Using LDA in the unnamed code, we obtained the formation energy, bulk modulus, volume per atom and elastic constant C11 of 13 crystals of space group P4/mmm. The table shows them.

| crystal | formation energy (eV/atom) | bulk modulus (GPa) | volume per atom (Å³) | C11 (GPa) |
|---|---|---|---|---|
| TiInN2 | -0.731 | 233 | 10.8 | 441 |
| Al3Co | -0.308 | 115 | 13.5 | 248 |
| Mn4Co3Ni | 0.144 | 223 | 10.8 | 318 |
| LaScAl2O6 | -3.472 | 225 | 9.8 | 393 |
| HfTiN2 | -2.091 | 303 | 10.2 | 547 |
| CdAg | -0.083 | 112 | 17.4 | 138 |
| SrSn2PbO6 | -2.090 | 175 | 13.1 | 329 |
| ReMoO6 | -2.110 | 255 | 13.1 | 422 |
| Sc2AlCo | -0.458 | 104 | 16.2 | 152 |
| Na2TaNbO6 | -2.849 | 213 | 12.0 | 485 |
| Mn4Co3Pt | 0.097 | 212 | 11.5 | 281 |
| ZrTiN2 | -2.065 | 293 | 10.5 | 523 |
| TlAg | 0.163 | 70 | 20.7 | 75 |

HfTiN2 has the highest bulk modulus, 303 GPa. TlAg has the lowest bulk modulus, 70 GPa. In most cases, a higher bulk modulus goes with a higher elastic constant C11. LaScAl2O6 and Na2TaNbO6 go against this trend. The bulk modulus of LaScAl2O6 is higher (225 GPa against 213 GPa). Yet its elastic constant C11 is lower: 393 GPa against 485 GPa. Na2TaNbO6 and Mn4Co3Pt nearly match in bulk modulus: 213 GPa against 212 GPa. In elastic constant C11 they do not: 485 GPa against 281 GPa.

LDA usually gives volumes slightly smaller than measured. Densities are therefore slightly too high.